# Table of densities of states near the Fermi level for crystals of space group I4/mmm

Here we compare 6 crystals of space group I4/mmm. We calculate their densities of states near the Fermi level with revPBE, using GPAW. All structures here are relaxed beforehand with r2SCAN. The column of mean atomic mass needs no calculation. We read it off the formula.

```
crystal   DOS within 0.2 eV of the Fermi level (states/eV per atom)  mean atomic mass (u)
V2O5                                                          0.286                    26
V2S5                                                          0.655                    37
V2Se5                                                         0.754                    71
LaGa2Pd2                                                      0.801                    98
LaPd2Ge2                                                      0.547                    99
LaPd2As2                                                      0.329                   100
```

Knowing the density of states near the Fermi level of a crystal in this table tells us little about its mean atomic mass. Of all entries, LaGa2Pd2 shows the highest density of states near the Fermi level (0.801 states/eV per atom), while V2O5 shows the lowest density of states near the Fermi level (0.286 states/eV per atom). The series V2O5 0.286 states/eV per atom, V2S5 0.655 states/eV per atom, V2Se5 0.754 states/eV per atom changes one element down a group, and the density of states near the Fermi level grows with each step.